Here are 16 crystals of four elements with their density and volume per atom. These values come from vdW-DF-C09 calculations run in SIESTA. Unlike the other columns, the mean atomic mass is simply worked out from the formula.

```
crystal,structure,density (g/cm³),volume per atom (Å³),mean atomic mass (u)
Al2BP2N,P3m1,2.7,14.357,23
TiSiN2O,Cc,2.9,13.956,24
Sc3TiAl2O9,P4/mmm,4.2,10.136,25
AlBAsN,P-6m2,3.5,15.107,32
AlBSbN,R3m,4.9,14.728,43
CoNi2Cu3P3,Amm2,7.3,11.641,51
ScGeSbS4,R3m,4.0,21.680,53
Sr2ZrHfN4,C2/m,7.3,14.201,63
Ba2ZrPbO6,Fm-3m,7.2,15.351,67
LaCoNiGe2,P4/nmm,7.9,16.951,80
CoCuPdSn,P3m1,9.0,15.949,87
WSnTeS3,P2_1/m,6.5,22.559,88
ScInAsI,P-6m2,4.9,30.917,90
NiPd3Ir2Si3,Pm,11.5,13.557,94
TaPt2SnSe8,P2/m,8.0,22.886,110
TaPt2SnTe8,P2/m,8.6,27.646,143
```

If you sort by volume per atom, ScInAsI comes out on top with 30.917 Å³ and Sc3TiAl2O9 at the bottom with 10.136 Å³. Mean atomic mass and volume per atom broadly move in the same direction in this set: a higher mean atomic mass tends to come with a larger volume per atom. Compare NiPd3Ir2Si3 with ScGeSbS4. Although NiPd3Ir2Si3 has the higher mean atomic mass, 94 u against 53 u, its volume per atom of 13.557 Å³ is smaller than that of ScGeSbS4, 21.680 Å³. The mean volume per atom is 22.260 Å³ for the 4 crystals that contain tin and 16.049 Å³ for all the others.